### Minimum direct gap and ionisation energy across films with (010) faces

This table gives calculated minimum direct gap and ionisation energy for 12 films with (010) faces. The calculations used HSE06@PBE and were run in GPAW. All structures had been relaxed with r2SCAN before these calculations.

\begin{tabular}{lrrrr}
\hline
crystal & crystal structure & film & minimum direct gap (eV) & ionisation energy (eV) \\
\hline
Ba3P4(010) & Fdd2 & 9.2 Å & 1.219 & 3.087 \\
K4HfCS6(010) & Imm2 & 5.7 Å & 3.035 & 4.662 \\
Ge2TeSe(010) & Cm & 12.1 Å & 1.290 & 5.065 \\
AlGa2InP4(010) & Cm & 5.9 Å & 1.902 & 6.070 \\
Ca2PbO4(010) & Pbam & 4.9 Å & 3.214 & 6.082 \\
CdBiS2Br(010) & C2/m & 6.0 Å & 1.907 & 6.318 \\
Li3AlGa2Se3S3(010) & Cm & 11.0 Å & 3.252 & 6.345 \\
CsGeBr2Cl(010) & Cm & 4.0 Å & 4.335 & 6.407 \\
InAgS2(010) & Pna2\_1 & 4.1 Å & 3.188 & 6.731 \\
PbSO3(010) & P2\_1/m & 10.8 Å & 4.165 & 6.880 \\
MgCd2S3(010) & Imm2 & 18.4 Å & 2.829 & 6.949 \\
LiHC2O2(010) & P-1 & 14.1 Å & 4.487 & 7.245 \\
\hline
\end{tabular}

LiHC2O2(010) has the highest ionisation energy in the table, at 7.245 eV. Ba3P4(010) has the lowest ionisation energy, at 3.087 eV. On the whole, the minimum direct gap and the ionisation energy rise together, though not in every case. Li3AlGa2Se3S3(010) and MgCd2S3(010) are an exception. Li3AlGa2Se3S3(010) has a larger minimum direct gap than MgCd2S3(010) (3.252 eV and 2.829 eV), but a lower ionisation energy (6.345 eV and 6.949 eV).